### Calculated density of states near the Fermi level and Fermi velocity for crystals of three elements

For 9 crystals of three elements, I give the density of states near the Fermi level and Fermi velocity below. These are calculated values, obtained with PBE+SOC as implemented in GPAW. Before these calculations, all structures were relaxed with PBEsol. Mean atomic masses come from the chemical formulas and are not part of the computed results.

```
crystal,mean atomic mass (u),DOS within 0.2 eV of the Fermi level (states/eV per atom),mean Fermi velocity (×10⁵ m/s)
Ti2SiGe (Pmmm),49,0.6,3.864
Ti2CdSi (Pmmm),59,0.9,2.409
TaNbC2 (P4/mmm),74,0.3,8.529
HfMoN2 (P-6m2),76,0.6,2.716
In2AsP (R-3m),84,0.5,6.853
TiRu2Mo (P4/mmm),86,0.8,4.333
HfWC2 (P4/mmm),97,0.4,7.488
TiRu2W (P4/mmm),108,0.7,4.422
InAg2Sn (P4/mmm),112,0.3,11.422
```

For Fermi velocity, the range runs from 2.409 ×10⁵ m/s for Ti2CdSi up to 11.422 ×10⁵ m/s for InAg2Sn. Crystals with a higher Fermi velocity mostly have a lower density of states near the Fermi level, though not in every case. I note an exception in TiRu2Mo and HfMoN2. The Fermi velocity is 4.333 ×10⁵ m/s for TiRu2Mo and 2.716 ×10⁵ m/s for HfMoN2, and the density of states near the Fermi level is 0.8 states/eV per atom and 0.6 states/eV per atom, so the density of states near the Fermi level of TiRu2Mo is higher.